### Memo on defect formation energy and gap between filled and empty levels of point defects in crystals that contain oxygen

This memo covers 7 point defects in crystals that contain oxygen. For each one the table gives the defect formation energy and gap between filled and empty levels, calculated with PBEsol in Quantum ESPRESSO.

```
crystal    crystal structure                                      defect  defect formation energy (eV)  gap between filled and empty levels (eV)
MgZnO2                 P-4m2         Mg-on-Zn antisite, cell of 32 atoms                         −2.32                                       2.1
Li2TaSbO6                 R3           Li interstitial, cell of 41 atoms                         −0.67                                       0.0
HfZn4SiO8                I-4           Hf interstitial, cell of 29 atoms                          1.17                                       0.6
Al2O3                   R-3c           Li interstitial, cell of 41 atoms                          3.91                                       0.0
ScGa2InO6               P3m1  O vacancy (next to 4 Ga), cell of 29 atoms                          4.68                                       0.4
SiO2                   I-4m2   O vacancy (site 3 of 3), cell of 29 atoms                          5.78                                       4.9
Na2TaNbO6                R-3         Na-on-Ta antisite, cell of 40 atoms                         14.30                                       0.0
```

Gap between filled and empty levels and defect formation energy do not appear to be related in any obvious way here.